Crystals of two elements: shear modulus and transverse speed of sound

The table below lists the shear modulus and transverse speed of sound of 9 crystals of two elements, calculated with RPBE in SIESTA.

| crystal | structure | shear modulus (GPa) | transverse speed of sound (km/s) |
|---|---|---|---|
| CdTe | wurtzite | 12.4 | 1.52 |
| GaAs | rock salt | 19.7 | 1.84 |
| InAs | Pa-3 | 23.7 | 2.07 |
| ZrTa | Cmmm | 32.4 | 1.72 |
| CoAg | WC type | 41.6 | 2.14 |
| SiO2 | P3_121 | 41.9 | 4.07 |
| HfN | wurtzite | 45.2 | 2.07 |
| ScPt | CsCl type | 46.4 | 2.07 |
| HfAs | rock salt | 55.4 | 2.33 |

At one end of the shear modulus range stands HfAs with 55.4 GPa. At the other end stands CdTe with 12.4 GPa. In general, the higher the shear modulus, the higher the transverse speed of sound, although the trend is not strict. An exception: HfN has a higher shear modulus than CoAg (45.2 GPa and 41.6 GPa), but the transverse speed of sound of HfN, 2.07 km/s, is lower than that of CoAg, 2.14 km/s. Likewise, ScPt has a higher shear modulus than SiO2, 46.4 GPa against 41.9 GPa, while the transverse speed of sound of ScPt is lower than that of SiO2, 2.07 km/s against 4.07 km/s. Although the shear modulus of CoAg (41.6 GPa) nearly equals that of SiO2 (41.9 GPa), the transverse speed of sound differs clearly, 2.14 km/s for CoAg and 4.07 km/s for SiO2.